Computed Grüneisen parameter, transverse speed of sound and basal-plane thermal expansion coefficient at 300 K of crystals of space group R-3m

Each row is one of 11 crystals of space group R-3m. The columns hold Grüneisen parameter, transverse speed of sound and basal-plane thermal expansion coefficient at 300 K. The values come from LDA calculations run in VASP 6.6.1.

| crystal | Grüneisen parameter at 300 K | transverse speed of sound (km/s) | basal-plane thermal expansion coefficient at 300 K (×10⁻⁶/K) |
|---|---|---|---|
| CdGeN2 | 2.0 | 3.3 | 9.9 |
| ZnGeN2 | 2.3 | 3.9 | 10.7 |
| NaCoO2 | 1.4 | 4.4 | 6.2 |
| CuScO2 | 0.3 | 3.1 | 4.7 |
| Ba2NCl | 1.2 | 2.0 | 12.6 |
| NaYSe2 | 1.4 | 2.5 | 13.0 |
| Sr2NCl | 1.5 | 2.9 | 12.7 |
| NaInO2 | 1.4 | 3.3 | 9.4 |
| Ca2AsI | 1.5 | 2.4 | 15.7 |
| Ca2PI | 1.5 | 2.7 | 14.6 |
| NaYS2 | 1.4 | 3.2 | 11.7 |

The basal-plane thermal expansion coefficients at 300 K mostly run against the transverse speeds of sound. A crystal with a higher transverse speed of sound usually has a smaller basal-plane thermal expansion coefficient at 300 K. ZnGeN2 and CuScO2 run against this tendency. The transverse speed of sound of ZnGeN2 is higher, at 3.9 km/s against 3.1 km/s. Yet its basal-plane thermal expansion coefficient at 300 K is larger, at 10.7 ×10⁻⁶/K against 4.7 ×10⁻⁶/K. The transverse speed of sound ranges from 2.0 km/s for Ba2NCl to 4.4 km/s for NaCoO2. The mean transverse speed of sound is 3.6 km/s for the 3 crystals that contain oxygen. For the remaining crystals it is 2.9 km/s.